For each of 13 films with (010) faces, the table gives the mean nearest-neighbour distance and surface energy as calculated with MACE-MPA-0 in MACE 0.3.16.

\begin{tabular}{lrrrr}
\hline
crystal & crystal structure & film & mean nearest-neighbour distance (Å) & surface energy (J/m²) \\
\hline
Hg(010) & bcc & 8.5 Å & 3.38 & 0.1 \\
TiAl2(010) & Cmmm & 12.1 Å & 2.74 & 1.7 \\
TiNbGe4(010) & Amm2 & 7.4 Å & 2.61 & 1.6 \\
Co5Ir(010) & Cmmm & 5.3 Å & 2.51 & 2.7 \\
Al5Cu3Rh2(010) & Cm & 8.2 Å & 2.47 & 1.4 \\
NiPdGe2(010) & Pmn2\_1 & 16.7 Å & 2.44 & 1.2 \\
Al5InAs3P3(010) & Cm & 17.9 Å & 2.41 & 0.6 \\
Hf2TiCN2(010) & Imm2 & 6.8 Å & 2.19 & 1.6 \\
ZnCd3O4(010) & C2/m & 4.9 Å & 2.16 & 1.1 \\
ScTaO4(010) & P-1 & 5.1 Å & 1.92 & 1.6 \\
ScAl2GaN4(010) & Cm & 8.1 Å & 1.89 & 1.5 \\
TiVO4(010) & Pc & 4.6 Å & 1.82 & 0.7 \\
SiGeO4(010) & P2\_12\_12 & 7.0 Å & 1.72 & 1.3 \\
\hline
\end{tabular}

The highest surface energy in the table belongs to Co5Ir(010) (2.7 J/m²), the lowest to Hg(010) (0.1 J/m²). The mean nearest-neighbour distance does not follow the surface energy in any clear way here.